The table lists the surface energy, ionisation energy and band gap of 12 films with (10-10) faces. All values were calculated with LDA in CP2K 2026.2.

| crystal | crystal structure | film | surface energy (J/m²) | ionisation energy (eV) | band gap (eV) |
|---|---|---|---|---|---|
| Si5SnC6(10-10) | P31m | 9.5 Å | 2.83 | 5.880 | 1.7 |
| AlN(10-10) | wurtzite | 8.1 Å | 2.47 | 5.851 | 2.8 |
| InN(10-10) | wurtzite | 12.2 Å | 1.51 | 5.471 | 0.2 |
| AlGaCu2O4(10-10) | P-3m1 | 12.6 Å | 1.07 | 5.311 | 0.9 |
| ZnS(10-10) | P6_3mc | 4.4 Å | 1.03 | 4.855 | 0.7 |
| AlP(10-10) | wurtzite | 13.4 Å | 0.98 | 5.795 | 1.7 |
| CdS(10-10) | NiAs type | 6.6 Å | 0.63 | 5.817 | 0.8 |
| Pb4SeS3(10-10) | R-3m | 6.1 Å | 0.57 | 4.816 | 0.4 |
| MgTe(10-10) | NiAs type | 7.2 Å | 0.56 | 6.060 | 1.3 |
| ZnSe(10-10) | wurtzite | 3.4 Å | 0.41 | 5.767 | 2.4 |
| Cs2ZrF6(10-10) | P-3m1 | 10.7 Å | 0.27 | 7.522 | 6.8 |
| B6AsP2N3(10-10) | P31m | 13.0 Å | 0.05 | 4.407 | 0.2 |

Crystals with a larger band gap mostly have a higher ionisation energy as well. ZnSe(10-10) and MgTe(10-10) go against this tendency. The band gap of ZnSe(10-10) is larger (2.4 eV against 1.3 eV), yet its ionisation energy is lower (5.767 eV against 6.060 eV).